Comparison of density, minimum direct gap and volume per atom across crystals of two elements

For 9 crystals of two elements, the density, minimum direct gap and volume per atom were calculated with PBEsol, using VASP, and the results are collected in the following table. It should be kept in mind that the mean atomic mass depends only on the formula and is not a computed result.

```
crystal,structure,density (g/cm³),mean atomic mass (u),minimum direct gap (eV),volume per atom (Å³)
Li3N,ReO3 type,1.01,8.7,1.67,14.33
Li3P,P6/mmm,1.11,12.9,1.46,19.42
SiO2,I4_1/amd,3.84,20.0,6.74,8.65
CrF3,R-3c,3.88,27.2,1.66,11.67
Zn3P2,Ia-3,4.78,51.6,0.22,17.91
CaSe,CsCl type,4.24,59.5,0.62,23.29
RbCl,P6_3/mmc,2.32,60.5,4.64,43.33
K2Se3,Cmc2_1,3.58,63.0,0.79,29.25
RbBr,zinc blende,2.46,82.7,4.27,55.86
```

On the whole, a higher mean atomic mass is accompanied by a larger volume per atom, though some exceptions occur. An exception to this is found in SiO2 and Li3N. The mean atomic mass of SiO2 is higher (20.0 u against 8.7 u), yet its volume per atom is smaller, at 8.65 Å³ compared with 14.33 Å³. Of the crystals listed, RbBr has the largest volume per atom (55.86 Å³), while SiO2 has the smallest volume per atom (8.65 Å³). The crystals CaSe and RbCl have nearly the same mean atomic mass (59.5 u and 60.5 u), yet their values of volume per atom differ clearly: 23.29 Å³ against 43.33 Å³.